This page gives calculated lattice parameter c, band gap, density and volume per atom for 9 crystals of space group I4_1/a. The calculations were done in the unnamed plane-wave code at the r2SCAN+SOC level.

| crystal | c (Å) | band gap (eV) | density (g/cm³) | volume per atom (Å³) |
|---|---|---|---|---|
| HfGeO4 | 10.52 | 4.99 | 8.4 | 10.3 |
| HfTiO4 | 10.42 | 3.70 | 7.6 | 10.6 |
| ZrHfO4 | 10.43 | 4.87 | 8.3 | 11.2 |
| CaMoO4 | 11.38 | 3.80 | 4.3 | 13.0 |
| SrMoO4 | 11.98 | 4.16 | 4.7 | 14.6 |
| MoPbO4 | 12.05 | 2.84 | 6.8 | 14.9 |
| BaMoO4 | 12.75 | 4.50 | 4.9 | 16.8 |
| CaWS4 | 15.11 | 1.16 | 4.0 | 24.4 |
| SrWS4 | 15.62 | 1.45 | 4.2 | 26.4 |

There is a rough trend that the lattice parameter c is larger where the volume per atom is larger. The trend breaks for HfTiO4 and HfGeO4. HfTiO4 has a volume per atom of 10.6 Å³ and HfGeO4 one of 10.3 Å³, yet the lattice parameter c is 10.42 Å for HfTiO4 and 10.52 Å for HfGeO4, so smaller for HfTiO4.